This table gathers longitudinal speed of sound and mean nearest-neighbour distance for 20 crystals of space group P3m1. All of them came from PBE calculations run in the unnamed plane-wave code.

```
crystal      longitudinal speed of sound (km/s)  mean nearest-neighbour distance (Å)
ZnCd3Te2Se2                                 3.3                                2.677
B2PN                                       12.1                                1.700
Si5C                                        8.5                                2.139
Al3AsP2                                     7.0                                2.406
MgZnSe2                                     4.3                                2.511
In2AsP                                      4.2                                2.615
SrCeO3                                      4.8                                2.307
NbMo3C2N2                                   8.5                                2.176
Nb2WCN2                                     7.7                                2.205
In2BSb2P                                    4.0                                2.458
Mg3Te2Se                                    3.9                                2.703
ZnCd5SeS5                                   4.0                                2.539
MgHgTeSe                                    3.1                                2.718
Zn6TeSe5                                    4.1                                2.498
AlBP2                                       8.8                                2.094
Al2AsP                                      6.6                                2.412
SiSn7                                       3.6                                2.778
VSiC2                                       9.2                                1.910
In3Sb2As                                    3.5                                2.773
Zn2Cd4TeS5                                  4.1                                2.487
```

The longitudinal speed of sound ranged from 3.1 km/s for MgHgTeSe to 12.1 km/s for B2PN. Broadly, the crystals with the higher longitudinal speeds of sound were those with the smaller mean nearest-neighbour distances. Not every pair followed this tendency. In2AsP had the higher longitudinal speed of sound (4.2 km/s against 4.0 km/s for In2BSb2P), yet its mean nearest-neighbour distance was larger: 2.615 Å against 2.458 Å. For the 3 crystals that contain nitrogen, the average longitudinal speed of sound was 9.4 km/s. The remaining crystals averaged 5.1 km/s.